## Calculated volume per atom, elastic constant C44 and electron–phonon coupling constant for crystals that contain nickel

We calculated the volume per atom, elastic constant C44 and electron–phonon coupling constant of 15 crystals that contain nickel with PBEsol, using the unnamed code. The table collects the results.

| crystal | volume per atom (Å³) | C44 (GPa) | electron–phonon coupling λ |
|---|---|---|---|
| Sr2NiCuSb2 (P-6m2) | 24.900 | 31.1 | 0.20 |
| BaNiCu2 (R3m) | 19.879 | 8.6 | 0.23 |
| InNiAu2 (I-4m2) | 16.082 | 37.3 | 0.32 |
| HfNiSi4 (R-3m) | 15.219 | 94.6 | 0.38 |
| NbNiGe (P6_3mc) | 14.143 | 92.2 | 0.32 |
| Al3NiCu (P3m1) | 13.941 | 87.0 | 0.15 |
| Al3NiCuPt (P4mm) | 12.988 | 104.0 | 0.50 |
| Ni2Pt2SiGe (P4mm) | 12.972 | 49.3 | 0.11 |
| Al3NiIrRu (P4mm) | 12.778 | 124.3 | 0.17 |
| NbNi2Rh (P4/mmm) | 12.734 | 149.5 | 0.07 |
| NiCu2Ag (P4/mmm) | 12.399 | 88.8 | 0.10 |
| Al2NiCu (P4/mmm) | 12.247 | 118.0 | 0.24 |
| NiRu (P4/mmm) | 11.917 | 197.5 | 0.50 |
| TiNi6Si4 (P-6m2) | 11.663 | 99.7 | 0.32 |
| NiCu7 (Fm-3m) | 11.161 | 99.6 | 0.09 |

The electron–phonon coupling constant and the volume per atom vary here without any clear connection.